This table holds calculated elastic constant C11, volume per atom and elastic constant C12 of 16 crystals of space group I-42m. Method: MACE-MPA-0, program: MACE.

```json
[
  {"crystal": "ZrNb2GeO8", "C11 (GPa)": 358, "volume per atom (Å³)": 10.95, "C12 (GPa)": 175.98},
  {"crystal": "Zr2GeSnO8", "C11 (GPa)": 366, "volume per atom (Å³)": 11.27, "C12 (GPa)": 153.02},
  {"crystal": "Zn2AgBO4", "C11 (GPa)": 227, "volume per atom (Å³)": 10.88, "C12 (GPa)": 142.96},
  {"crystal": "MgBe3O4", "C11 (GPa)": 273, "volume per atom (Å³)": 8.19, "C12 (GPa)": 133.27},
  {"crystal": "Be3HgO4", "C11 (GPa)": 221, "volume per atom (Å³)": 9.24, "C12 (GPa)": 122.98},
  {"crystal": "NiP4C3", "C11 (GPa)": 161, "volume per atom (Å³)": 11.36, "C12 (GPa)": 103.24},
  {"crystal": "Mg2AlCuS4", "C11 (GPa)": 79, "volume per atom (Å³)": 20.93, "C12 (GPa)": 53.14},
  {"crystal": "BeCdPb2As4", "C11 (GPa)": 73, "volume per atom (Å³)": 26.83, "C12 (GPa)": 51.14},
  {"crystal": "BeCdSn2As4", "C11 (GPa)": 80, "volume per atom (Å³)": 25.73, "C12 (GPa)": 48.99},
  {"crystal": "Ga4GeSb2Te", "C11 (GPa)": 67, "volume per atom (Å³)": 28.61, "C12 (GPa)": 38.98},
  {"crystal": "KMg2InS4", "C11 (GPa)": 78, "volume per atom (Å³)": 25.91, "C12 (GPa)": 38.09},
  {"crystal": "Al2CuAgTe4", "C11 (GPa)": 56, "volume per atom (Å³)": 29.88, "C12 (GPa)": 37.43},
  {"crystal": "KAg2PS4", "C11 (GPa)": 61, "volume per atom (Å³)": 23.42, "C12 (GPa)": 37.29},
  {"crystal": "Zn2GaAgTe4", "C11 (GPa)": 54, "volume per atom (Å³)": 30.76, "C12 (GPa)": 33.97},
  {"crystal": "Ca2GaAgTe4", "C11 (GPa)": 39, "volume per atom (Å³)": 38.64, "C12 (GPa)": 26.15},
  {"crystal": "Ca2GaCuTe4", "C11 (GPa)": 31, "volume per atom (Å³)": 36.37, "C12 (GPa)": 25.90}
]
```

Volume per atom ranges from 8.19 Å³ for MgBe3O4 to 38.64 Å³ for Ca2GaAgTe4. A lower elastic constant C11 is mostly found in crystals whose volume per atom is larger. Zr2GeSnO8 does not fit this trend. Its volume per atom is larger than that of Be3HgO4 (11.27 Å³ against 9.24 Å³), yet its elastic constant C11 is higher (366 GPa against 221 GPa).